The table below holds elastic constant C44 and Young's modulus for 6 crystals that contain tungsten. All values were calculated with PBEsol using the unnamed code.

| crystal | structure | C44 (GPa) | Young's modulus (GPa) |
|---|---|---|---|
| W2N | P-31m | 194.5 | 372 |
| Ta2RuW | P4/mmm | 97.6 | 286 |
| TaCuW2 | P4mm | 112.8 | 282 |
| TiTaRuW | F-43m | 73.5 | 228 |
| Au4W | I4/m | 44.5 | 109 |
| WSe3 | P6/mmm | 13.5 | 81 |

Where the Young's modulus is higher, the elastic constant C44 is mostly higher too. Ta2RuW vs TaCuW2: the Young's modulus of Ta2RuW is higher (286 GPa vs 282 GPa), its elastic constant C44 lower (97.6 GPa vs 112.8 GPa). Contrary to the trend.